Calculations with r2SCAN, performed in GPAW, provide the volume per atom, minimum optical phonon frequency and maximum zone-centre phonon frequency without LO shift of the 7 crystals of space group P4/mmm shown below.

```
crystal	volume per atom (Å³)	min. optical phonon at Γ (cm⁻¹)	max. phonon at Γ, no LO shift (cm⁻¹)
NiMo	12.94	180.63	242.0
TaNbC2	11.16	179.95	599.0
HgPd	17.66	116.78	155.6
HfCrFe2	13.04	109.06	292.5
AlCuPt2	13.86	95.95	253.0
LiAlAg2	15.60	91.19	364.0
TeSe3	24.73	63.42	160.8
```

Of the crystals listed, TeSe3 has the largest volume per atom, at 24.73 Å³, and TaNbC2 has the smallest, at 11.16 Å³. There is a general tendency for the volume per atom to be smaller when the minimum optical phonon frequency is higher. Compared with AlCuPt2, HgPd has a higher minimum optical phonon frequency (116.78 cm⁻¹ versus 95.95 cm⁻¹) but a larger volume per atom (17.66 Å³ versus 13.86 Å³), contrary to the general pattern.